For 12 sheets that contain sulfur, the energy above the bulk and minimum direct gap were calculated with r2SCAN+D3(BJ) using GPAW. The results are given in the table below.

| crystal | form | energy above the bulk (J/m²) | minimum direct gap (eV) |
|---|---|---|---|
| W2MoSeS5 | 2 layers | 0.47 | 1.52 |
| Mo2SeS3 | 3 layers | 0.46 | 1.63 |
| TiPt2Se4S2 | single layer | 0.41 | 0.91 |
| ZrSeS | 5 layers | 0.36 | 1.41 |
| Sb4Te4SeS | single layer | 0.35 | 0.99 |
| WS3 | single layer | 0.35 | 1.30 |
| GeSnSe3S | 2 layers | 0.32 | 0.60 |
| BiSb3Te3S3 | 2 layers | 0.30 | 0.53 |
| ZrSn2Se3S3 | 2 layers | 0.30 | 1.04 |
| Sn2SeS3 | 3 layers | 0.30 | 1.29 |
| InS | 3 layers | 0.27 | 1.69 |
| In4Te2SeS | 2 layers | 0.26 | 1.09 |

Within this table, the minimum direct gap could not be predicted from the energy above the bulk.